# Computed substitution energy, change in volume per atom and gap between filled and empty levels for a set of phosphorus-doped crystals that contain oxygen

For each of the 17 phosphorus-doped crystals that contain oxygen below, the substitution energy, change in volume per atom and gap between filled and empty levels were calculated with PBE, using the unnamed plane-wave code.

```
crystal,crystal structure,defect,substitution energy (eV),change in volume (%),gap between filled and empty levels (eV)
MgZnCd2S2O2,Amm2,"P-doped, cell of 32 atoms",2.5,0.4,0.000
Ga3InO6,Cm,"P-doped, cell of 30 atoms",4.7,5.6,0.668
RbNaH2O2,Pm,"P-doped, +1% biaxial strain in the (001) plane, cell of 36 atoms",4.2,4.5,0.471
ScAlO3,R32,"P-doped, cell of 40 atoms",9.0,5.2,0.691
Mg2CdO3,P-3m1,"P-doped, cell of 24 atoms",6.1,6.7,0.000
MgO,I4/mmm,"P-doped, +0.8% biaxial strain in the (001) plane, cell of 54 atoms",9.3,2.3,0.000
HfSiO4,I4_1/amd,"P-doped, cell of 36 atoms",8.4,4.3,0.696
TaNbO5,P2_1/m,"P-doped, cell of 28 atoms",6.2,3.8,0.785
SrAg4PbO4,C2,"P-doped, cell of 30 atoms",2.5,4.8,0.226
La2O3,P-3m1,"P-doped, cell of 30 atoms",7.2,4.8,0.000
TiSi2O6,C2,"P-doped, cell of 36 atoms",6.0,3.0,1.061
InHO2,Pmn2_1,"P-doped, cell of 32 atoms",5.5,7.3,0.601
ScInSiGeO7,P1,"P-doped, cell of 33 atoms",5.1,4.9,0.875
ZrHfSi2O8,I-4,"P-doped, cell of 24 atoms",7.9,6.1,0.514
LaGd3O6,Pm,"P-doped, cell of 30 atoms",5.5,5.3,0.303
Ga2O3,C2/m,"P-doped, cell of 30 atoms",5.8,7.0,0.000
V2Cd2O7,C2/m,"P-doped, cell of 33 atoms",6.0,2.7,0.322
```

In this table there is no clear relation between the gap between filled and empty levels and the substitution energy. Averaged over the 3 crystals that contain magnesium, the gap between filled and empty levels is 0.000 eV, compared with 0.515 eV for the others. The energies listed are for neutral defects, and the atoms removed or added are exchanged with the pure elements.